Each row of the table is one of 8 sheets that contain nitrogen, and the columns give the electron affinity, minimum direct gap and ionisation energy. All values come from calculations with HSE06@PBE, run in GPAW. Structural relaxation was done beforehand with rev-vdW-DF2, and the values here were calculated on those structures.

| crystal | form | electron affinity (eV) | minimum direct gap (eV) | ionisation energy (eV) |
|---|---|---|---|---|
| Ge2IN | single layer | 4.07 | 1.48 | 5.4 |
| AsN | 2 layers | 3.08 | 2.65 | 5.5 |
| Ge2BrN | single layer | 4.05 | 1.70 | 5.5 |
| Ge2NCl | 2 layers | 4.38 | 1.62 | 5.7 |
| InB2N3 | single layer | 1.73 | 4.33 | 6.1 |
| BN | turned 180°, B over N | 0.89 | 6.11 | 6.7 |
| MoSiH4N2 | 2 layers | 3.97 | 3.21 | 6.9 |
| LiH2NO3 | single layer | 3.03 | 4.52 | 7.5 |

- Of all crystals in the table, LiH2NO3 has the highest ionisation energy (7.5 eV) and Ge2IN the lowest (5.4 eV).
- Crystals with a higher ionisation energy mostly have a larger minimum direct gap as well, though not in every case.
- Not every pair follows the trend. Ge2NCl, whose ionisation energy is higher than that of AsN (5.7 eV versus 5.5 eV), has a minimum direct gap of 1.62 eV, which is smaller than the 2.65 eV found for AsN.
- The mean ionisation energy is 5.5 eV for the 3 crystals that contain germanium and 6.5 eV for all the others.